Crystals that contain platinum, densities of states near the Fermi level

This entry collects densities of states near the Fermi level of 15 crystals that contain platinum. We calculated everything with WC, using FLEUR MaX-R8.1. All geometries had been relaxed with r2SCAN before this step. Mean atomic mass comes straight from the formula, not from the calculations.

| crystal | mean atomic mass (u) | DOS within 0.2 eV of the Fermi level (states/eV per atom) |
|---|---|---|
| PtBi (NiAs type) | 202.03 | 0.47 |
| PtIr (Cmmm) | 193.65 | 1.22 |
| LuPt5 (P6/mmm) | 191.73 | 0.73 |
| NbPt3 (P6_3/mmc) | 169.54 | 0.65 |
| TiZnPt2 (Heusler) | 125.85 | 0.68 |
| PtSe2 (Pnnm) | 117.67 | 0.53 |
| AlPt (P2_13) | 111.03 | 0.17 |
| Cu2Pt (P2_1/m) | 107.39 | 0.45 |
| Co3PtSi2Sn2 (Pm) | 83.18 | 0.58 |
| NiPtSi2 (Pmc2_1) | 77.49 | 0.24 |
| Ti2Al2Cu2PdPt (P-4m2) | 72.29 | 0.48 |
| CoPtO2 (R-3m) | 71.50 | 0.19 |
| PtSi4 (Ccce) | 61.48 | 0.11 |
| Ni3PtSi4 (Pm) | 60.44 | 0.28 |
| Al6CuPt (P-6m2) | 52.56 | 0.43 |

PtIr comes out with the highest density of states near the Fermi level, 1.22 states/eV per atom. The lowest density of states near the Fermi level belongs to PtSi4, at 0.11 states/eV per atom. There is a general tendency for a higher mean atomic mass to come with a higher density of states near the Fermi level. Not every pair follows it. For PtBi the mean atomic mass is 202.03 u and for TiZnPt2 it is 125.85 u, but the density of states near the Fermi level of PtBi (0.47 states/eV per atom) is lower than that of TiZnPt2 (0.68 states/eV per atom). With mean atomic mass values of 193.65 u and 191.73 u, PtIr and LuPt5 are almost level, yet their densities of states near the Fermi level differ clearly (1.22 states/eV per atom against 0.73 states/eV per atom).